A table of band gaps for crystals of space group P2_1/m

The 12 crystals of space group P2_1/m in the table were treated with GLLB-SC in GPAW 26.7.0, and their band gaps are given as calculated. The calculations rest on structures relaxed earlier with rev-vdW-DF2. The column of mean atomic mass is fixed by the composition and does not depend on the calculations.

\begin{tabular}{lrr}
\hline
crystal & band gap (eV) & mean atomic mass (u) \\
\hline
W2SeS3 & 1.5 & 90.5 \\
GeSnTeSe & 0.8 & 99.5 \\
SnPb2O3 & 1.4 & 96.9 \\
WMoO6 & 2.7 & 47.0 \\
PtSnSe4 & 0.4 & 104.9 \\
PdSeO3 & 2.2 & 46.7 \\
Sn2SeS & 1.1 & 87.1 \\
Mo2SeS3 & 1.3 & 61.2 \\
GeBiSbTe4 & 0.7 & 130.5 \\
MoO3 & 3.3 & 36.0 \\
GeSnSeS & 1.3 & 75.6 \\
SnPbO2 & 1.5 & 89.5 \\
\hline
\end{tabular}

The band gap broadly decreases as the mean atomic mass increases across the table. Compared with Mo2SeS3, W2SeS3 has a higher mean atomic mass (90.5 u against 61.2 u) but a larger band gap (1.5 eV against 1.3 eV), contrary to the trend. A mean band gap of 2.4 eV is found for the 3 crystals that contain molybdenum, compared with 1.2 eV for all others. At the top of the band gap scale stands MoO3 with 3.3 eV, at the bottom PtSnSe4 with 0.4 eV.